**Point defects in crystals that contain aluminium: density of states near the Fermi level and outward shift of the neighbours**

For 13 point defects in crystals that contain aluminium, the density of states near the Fermi level and outward shift of the neighbours were calculated with PBEsol, using Quantum ESPRESSO 7.5, and are collected in the table that follows.

```
crystal    crystal structure                                               defect  DOS within 0.4 eV of the Fermi level (states/eV per atom)  mean outward shift of neighbours (Å)
AlB4P2N3                  Cm     Al-on-P antisite (4-fold site), cell of 30 atoms                                                       0.05                                  0.13
Al2InPN2                P3m1  N vacancy (next to 3 Al and 1 In), cell of 23 atoms                                                       0.18                                  0.05
LiAl2Pt              Heusler                  Al-on-Li antisite, cell of 32 atoms                                                       0.21                                  0.07
AlCuTe2                P-3m1                  Te-on-Cu antisite, cell of 36 atoms                                                       0.25                                  0.17
AlCu3                   Pmmn                  Cu-on-Al antisite, cell of 32 atoms                                                       0.31                                 -0.01
TaAlSiC                  R3m                         Si vacancy, cell of 27 atoms                                                       0.31                                 -0.03
TiNb2AlC2               P3m1           Nb vacancy (site 1 of 4), cell of 47 atoms                                                       0.35                                 -0.03
NbAlWC                P6_3mc                          W vacancy, cell of 31 atoms                                                       0.36                                 -0.05
Zr4Al2CN               P-3m1                    C-on-N antisite, cell of 32 atoms                                                       0.37                                  0.01
Al4CuRu                 R-3m                  Cu-on-Ru antisite, cell of 24 atoms                                                       0.38                                  0.02
TiAlCoRh                P4mm                         Al vacancy, cell of 31 atoms                                                       0.55                                 -0.01
AlCuRu                  Fmmm                         Cu vacancy, cell of 23 atoms                                                       0.62                                 -0.08
AlRu               CsCl type                         Al vacancy, cell of 31 atoms                                                       0.85                                 -0.07
```

- The outward shift of the neighbours ranges from -0.08 Å for the Cu vacancy in AlCuRu to 0.17 Å for the Te-on-Cu antisite in AlCuTe2.
- A larger outward shift of the neighbours is generally accompanied by a lower density of states near the Fermi level in this table.
- The tendency does not hold in every case. Compare the Cu-on-Ru antisite in Al4CuRu and the Si vacancy in TaAlSiC: the former has the larger outward shift of the neighbours (0.02 Å against -0.03 Å), but its density of states near the Fermi level is higher (0.38 states/eV per atom against 0.31 states/eV per atom).